Computed band gaps of crystals of space group I-42d

For 8 crystals of space group I-42d we calculated the band gaps with r2SCAN in VASP 6.6.1, and the table collects the results. One thing to keep in mind is that the structures were relaxed with PBEsol before these calculations were done. We didn't compute the mean atomic mass. It is set by the formula of each crystal.

| crystal | band gap (eV) | mean atomic mass (u) |
|---|---|---|
| SnO2 | 2.8 | 50.24 |
| SnS2 | 2.3 | 60.94 |
| SnSe2 | 1.4 | 92.22 |
| MgGeAs2 | 1.2 | 61.69 |
| GaCuTe2 | 0.8 | 97.12 |
| GaCuSe2 | 0.5 | 72.80 |
| SnTe2 | 0.3 | 124.64 |
| CdSnSb2 | 0.0 | 118.66 |

- If you scan the band gap column, the top value belongs to SnO2 with 2.8 eV and the bottom value to CdSnSb2 with 0.0 eV.
- As a rough pattern, crystals with a higher mean atomic mass tend to have a smaller band gap, though not every pair follows it.
- Not every pair fits. For SnSe2 the mean atomic mass is 92.22 u and for MgGeAs2 it is 61.69 u, so SnSe2 is ahead there. Its band gap, however, is larger: 1.4 eV for SnSe2, 1.2 eV for MgGeAs2.
- Going down a group gives a clean trend here: SnO2 2.8 eV, SnS2 2.3 eV, SnSe2 1.4 eV, SnTe2 0.3 eV. The band gap goes down each time.